Worked example: band gap, surface energy and density of states near the Fermi level of films with (11-20) faces

For this exercise we take 14 films with (11-20) faces and tabulate their band gap, surface energy and density of states near the Fermi level. Every value was calculated with r2SCAN, using VASP.

```
crystal           crystal structure   film  band gap (eV)  surface energy (J/m²)  DOS within 0.2 eV of the Fermi level (states/eV per atom)
WMoC2(11-20)                  P-6m2  8.7 Å           0.00                    3.8                                                        0.4
HfMoN2(11-20)                 P-6m2  3.6 Å           0.00                    1.6                                                        0.6
Lu(11-20)                       hcp  5.2 Å           0.00                    1.2                                                        1.8
Ni2MoSi3(11-20)                 R3m  7.5 Å           0.00                    1.9                                                        0.6
NaCu4S4(11-20)                P-3m1  5.6 Å           0.00                    0.5                                                        0.3
Si3Ge4C(11-20)                 P3m1  5.6 Å           0.00                    0.7                                                        0.2
LaHg2(11-20)                 P6/mmm  5.0 Å           0.00                    0.8                                                        1.3
HfP(11-20)                 P6_3/mmc  9.1 Å           0.00                    1.9                                                        0.5
ZnBe6Ni(11-20)                 R-3m  5.5 Å           0.00                    1.8                                                        0.4
NiIrSi4(11-20)                 R-3m  7.8 Å           0.00                    1.4                                                        0.4
ScCu2N2Cl(11-20)              P-6m2  6.3 Å           0.00                    0.6                                                        0.7
ZrHfTiN3(11-20)                P3m1  6.3 Å           0.00                    2.9                                                        0.5
CoNiSi3Ge(11-20)                R3m  5.7 Å           0.00                    1.6                                                        0.5
ZrTi2(11-20)                  P-6m2  9.4 Å           0.00                    2.0                                                        1.5
```

No crystal in the table exceeds the surface energy of WMoC2(11-20), which is 3.8 J/m², and none falls below that of NaCu4S4(11-20), which is 0.5 J/m². No clear tendency links the densities of states near the Fermi level to the surface energies of these crystals.